Crystals that contain tungsten, Young's modulus and effective hole mass

For 6 crystals that contain tungsten, the table gives the Young's modulus and effective hole mass as calculated with rev-vdW-DF2 in CP2K.

<table>
<tr><th>crystal</th><th>Young's modulus (GPa)</th><th>hole mass (mₑ)</th></tr>
<tr><td>WMo3S8 (Cmcm)</td><td>105.0</td><td>0.74</td></tr>
<tr><td>WMo3S8 (P6_3/mmc)</td><td>105.0</td><td>0.74</td></tr>
<tr><td>WMoS4 (P-6m2)</td><td>101.8</td><td>0.72</td></tr>
<tr><td>WSeS (P-6m2)</td><td>95.2</td><td>0.75</td></tr>
<tr><td>WMoSe4 (P-6m2)</td><td>80.8</td><td>0.93</td></tr>
<tr><td>WMo3Te8 (Imm2)</td><td>67.0</td><td>1.30</td></tr>
</table>

In most cases, a crystal whose Young's modulus is higher has a smaller effective hole mass. WMo3S8 (Cmcm) and WMoS4 run against this tendency. WMo3S8 (Cmcm) has the higher Young's modulus, 105.0 GPa against 101.8 GPa, but its effective hole mass, 0.74 mₑ, is larger than the 0.72 mₑ of WMoS4. The effective hole mass ranges from 0.72 mₑ for WMoS4 to 1.30 mₑ for WMo3Te8.